## Crystals that contain tantalum and their calculated elastic constant C12, elastic constant C11 and density of states near the Fermi level

The following table summarizes the elastic constant C12, elastic constant C11 and density of states near the Fermi level calculated for 9 crystals that contain tantalum, where every calculation used PBE+D3(BJ) in VASP.

| crystal | structure | C12 (GPa) | C11 (GPa) | DOS within 0.2 eV of the Fermi level (states/eV per atom) |
|---|---|---|---|---|
| TaMoS4 | P-6m2 | 62 | 213.32 | 0.387 |
| TaWS4 | P-6m2 | 61 | 223.24 | 0.385 |
| TaWSe2S2 | P-6m2 | 58 | 193.52 | 0.437 |
| TaWSe3S | P3m1 | 51 | 185.13 | 0.439 |
| TaMoSe2S2 | P-6m2 | 50 | 192.27 | 0.447 |
| TaPbPCl | P3m1 | 41 | 139.94 | 0.355 |
| TaS2 | CdI2 type | 31 | 185.48 | 0.473 |
| TaSe2 | CdI2 type | 25 | 149.15 | 0.484 |
| HfTaSe3S | P3m1 | 24 | 125.23 | 0.415 |

The elastic constant C11 and the elastic constant C12 tend to increase together, so that crystals whose elastic constant C11 is higher mostly show a higher elastic constant C12. Not all pairs follow the trend. For TaWS4, the elastic constant C11 is higher than for TaMoS4 (223.24 GPa against 213.32 GPa), while the elastic constant C12 of TaWS4 (61 GPa) is lower than that of TaMoS4 (62 GPa). TaWSe3S and TaS2 are almost equal in elastic constant C11, at 185.13 GPa and 185.48 GPa, but their elastic constants C12 of 51 GPa and 31 GPa are clearly distinct.